Crystals that contain arsenic: effective electron masses

Below are effective electron masses of 11 crystals that contain arsenic. The values come from PBEsol calculations run in FLEUR MaX-R8.1. Geometry came from a prior PBE relaxation. Mean atomic mass is not a calculated result. It follows from the formula.

```
crystal,structure,electron mass (mₑ),mean atomic mass (u)
Al3InSb2As2,Cmm2,0.06,73.6
Al3InAs4,P-43m,0.08,61.9
Al3SbAs2,P3m1,0.09,58.8
Al2SbAs,P-4m2,0.10,62.7
Al4AsP3,P-43m,0.30,34.5
Al4As3P,P-43m,0.30,45.5
AlAs,zinc blende,0.32,51.0
Al2AsP,R3m,0.32,40.0
SrMg2As2,P-3m1,0.36,57.2
PbSbAsO6,P312,0.36,55.5
ZrCoAs,half-Heusler,2.40,75.0
```

Effective electron mass is largest for ZrCoAs, at 2.40 mₑ, and smallest for Al3InSb2As2, at 0.06 mₑ. Effective electron mass and mean atomic mass show no clear relation in this table. For the 8 crystals that contain aluminium, the mean effective electron mass comes to 0.20 mₑ. The other crystals give 1.04 mₑ.